## Results for crystals of space group C2/c: band gap and mean nearest-neighbour distance

Calculations with PBEsol in VASP gave the band gap and mean nearest-neighbour distance shown below for 8 crystals of space group C2/c.

| crystal | band gap (eV) | mean nearest-neighbour distance (Å) |
|---|---|---|
| BaSe2 | 0.536 | 2.70 |
| AgS | 0.000 | 2.41 |
| RbLiF2 | 6.381 | 2.07 |
| Ca2VN3 | 1.691 | 1.99 |
| AlHgW2O8 | 0.000 | 1.90 |
| LiInW2O8 | 3.082 | 1.89 |
| Nb2O5 | 2.583 | 1.86 |
| LuTiSi2O7 | 0.000 | 1.72 |

In this table, the mean nearest-neighbour distance and the band gap show no clear relation. With a mean nearest-neighbour distance of 1.90 Å for AlHgW2O8 and 1.89 Å for LiInW2O8, the two are almost equal in mean nearest-neighbour distance. Their band gap, at 0.000 eV and 3.082 eV, is not. BaSe2 has the largest mean nearest-neighbour distance in the table, 2.70 Å, and LuTiSi2O7 the smallest, 1.72 Å.